## Crystals of space group P4/mmm that contain bromine and their Poisson's ratio and transverse speed of sound

The table below lists Poisson's ratio and transverse speed of sound for 11 crystals of space group P4/mmm that contain bromine. All values were calculated with PET-OMat-S in UPET 0.3.1.

```
crystal     Poisson's ratio  transverse speed of sound (km/s)
Li2IBr               0.2324                               1.9
Cs2CdPbBr6           0.3127                               1.4
Cs2HgPbBr6           0.3168                               1.3
K3BaSe2Br            0.3138                               1.7
Sr2CaAsBr3           0.2457                               2.3
Na2BrCl              0.2489                               2.2
SrCa2AsBr3           0.2292                               2.4
Cs2ZnPbBr6           0.3165                               1.3
CsSnI2Br             0.3075                               1.4
Cs2MgPbBr6           0.3054                               1.4
CsSnBrCl2            0.3099                               1.6
```

Crystals with a higher transverse speed of sound mostly have a lower Poisson's ratio. It is a tendency, not a strict rule. K3BaSe2Br is one case that doesn't fit. Its transverse speed of sound of 1.7 km/s is higher than the 1.4 km/s of CsSnI2Br. Its Poisson's ratio of 0.3138 is higher than the 0.3075 of CsSnI2Br. Averaged over the 6 crystals that contain caesium, the Poisson's ratio is 0.3115. For the rest it is 0.2540.